## Summary of density, effective hole mass and band gap across crystals of space group C2/c

The table below gives the density, effective hole mass and band gap of 7 crystals of space group C2/c, all calculated with PBE in CP2K 2026.2.

| crystal | density (g/cm³) | hole mass (mₑ) | band gap (eV) |
|---|---|---|---|
| AlTlH4 | 5.443 | 0.5 | 1.03 |
| BaCuAgO2 | 6.099 | 0.9 | 1.65 |
| AuSbS2 | 5.320 | 1.2 | 1.13 |
| AlCuW2O8 | 7.564 | 2.9 | 0.92 |
| ScCuSi2O6 | 3.007 | 3.0 | 2.71 |
| MgSiO3 | 2.961 | 3.7 | 4.54 |
| AlCuSi2O6 | 2.862 | 5.6 | 2.55 |

Broadly, the larger the band gap, the lower the density, though the rule is not strict. BaCuAgO2 goes against this: its band gap is larger than that of AlTlH4 (1.65 eV against 1.03 eV), yet its density is higher (6.099 g/cm³ against 5.443 g/cm³). The 3 crystals that contain silicon have a mean density of 2.943 g/cm³, compared with 6.107 g/cm³ for the rest.

As is usual with PBE, the calculated band gaps tend to come out smaller than the measured values. These results don't show whether each crystal can be made, and a few of them have only ever existed on paper.